Below are calculated volume per atom, band gap and formation energy for 12 crystals of space group P-1. The calculations used rev-vdW-DF2 and ran in VASP. No calculation went into the mean atomic mass. The formula determines it.

```json
[
  {"crystal": "Hg4Se3S", "volume per atom (Å³)": 26.66, "band gap (eV)": 0.762, "formation energy (eV/atom)": -0.1179, "mean atomic mass (u)": 133.9},
  {"crystal": "Sb2Te2Se", "volume per atom (Å³)": 30.82, "band gap (eV)": 0.000, "formation energy (eV/atom)": -0.1716, "mean atomic mass (u)": 115.5},
  {"crystal": "PbSnS2", "volume per atom (Å³)": 25.47, "band gap (eV)": 1.158, "formation energy (eV/atom)": -0.6202, "mean atomic mass (u)": 97.5},
  {"crystal": "Sn3Se2S4", "volume per atom (Å³)": 24.15, "band gap (eV)": 0.783, "formation energy (eV/atom)": -0.4533, "mean atomic mass (u)": 71.4},
  {"crystal": "Sn5PbO8", "volume per atom (Å³)": 17.41, "band gap (eV)": 1.244, "formation energy (eV/atom)": -1.4402, "mean atomic mass (u)": 66.3},
  {"crystal": "PbC2O4", "volume per atom (Å³)": 13.17, "band gap (eV)": 2.685, "formation energy (eV/atom)": -1.3248, "mean atomic mass (u)": 42.2},
  {"crystal": "In2Ge4O11", "volume per atom (Å³)": 16.11, "band gap (eV)": 0.858, "formation energy (eV/atom)": -1.5876, "mean atomic mass (u)": 40.9},
  {"crystal": "Ga2Ge4O11", "volume per atom (Å³)": 14.53, "band gap (eV)": 1.746, "formation energy (eV/atom)": -1.7694, "mean atomic mass (u)": 35.6},
  {"crystal": "NiSb2F12", "volume per atom (Å³)": 13.07, "band gap (eV)": 1.427, "formation energy (eV/atom)": -2.2006, "mean atomic mass (u)": 35.3},
  {"crystal": "CuPbH12N2O6", "volume per atom (Å³)": 8.06, "band gap (eV)": 0.634, "formation energy (eV/atom)": -0.7561, "mean atomic mass (u)": 18.5},
  {"crystal": "CuGeH12N2O6", "volume per atom (Å³)": 7.17, "band gap (eV)": 0.646, "formation energy (eV/atom)": -0.8751, "mean atomic mass (u)": 12.4},
  {"crystal": "CuSiH12N2O6", "volume per atom (Å³)": 6.83, "band gap (eV)": 0.593, "formation energy (eV/atom)": -1.0048, "mean atomic mass (u)": 10.4}
]
```

Sb2Te2Se has the largest volume per atom in the table, at 30.82 Å³. CuSiH12N2O6 has the smallest, at 6.83 Å³. As a rule, the volume per atom goes up with the mean atomic mass. It is a tendency, not a law. The tendency does not hold for Hg4Se3S and Sb2Te2Se. With 133.9 u against 115.5 u, Hg4Se3S has the higher mean atomic mass, but with 26.66 Å³ against 30.82 Å³, its volume per atom is smaller. Group the crystals by whether they contain selenium. The 3 that do have a mean volume per atom of 27.21 Å³. The others have 13.54 Å³.